**Computed formation energy, density and mean nearest-neighbour distance of selected crystals of space group P1**

The following entries cover 17 crystals of space group P1. Their formation energy, density and mean nearest-neighbour distance are calculated values, obtained with PBEsol in the unnamed plane-wave code. The mean atomic mass is not a calculated result but follows directly from the formula.

```
crystal,formation energy (eV/atom),mean atomic mass (u),density (g/cm³),mean nearest-neighbour distance (Å)
HfTi3Se8,-1.0383,79.49,6.369,2.5226
AlGa2In3As6,-0.2633,80.03,5.255,2.4937
ZnCu2GeTe3Se,-0.1799,90.86,5.987,2.4554
Cd2SiGeAsP3,-0.1338,61.67,4.621,2.3476
Co2Ni2SiGe3,-0.4098,60.15,7.950,2.2983
Ge6Se7S5,-0.2729,63.83,3.823,2.2874
In4B2As3P3,-0.0416,66.55,5.222,2.1958
Al2Ga3InAs2N4,-0.4732,48.65,5.488,2.0381
MnIrB2P2,-0.1340,55.12,8.085,2.0100
Sc2AlGa4InO12,-2.3931,35.13,5.107,1.8793
ScAlGa2O6,-2.5786,30.74,4.733,1.8561
Ta3VO10,-2.7208,53.84,7.763,1.8379
TaNbV2O10,-2.5324,38.27,4.921,1.7725
TaVMoO8,-2.3500,41.44,5.158,1.7718
Mg4AlIn3P4O20,-2.3551,28.52,3.522,1.6907
Si3SnO8,-2.4299,27.58,2.421,1.6495
Si3CO8,-2.3474,18.69,2.199,1.5197
```

In this table the highest formation energy belongs to In4B2As3P3 (-0.0416 eV/atom) and the lowest to Ta3VO10 (-2.7208 eV/atom). Crystals with a higher mean atomic mass tend to have a higher formation energy as well, although the relation is not strict. The tendency does not hold for Ta3VO10 and Si3CO8. With a mean atomic mass of 53.84 u, Ta3VO10 exceeds Si3CO8 (18.69 u), while its formation energy of -2.7208 eV/atom is lower than the -2.3474 eV/atom of Si3CO8. Crystals that contain oxygen, 8 in number, show a mean formation energy of -2.4634 eV/atom, compared with -0.3274 eV/atom for the rest.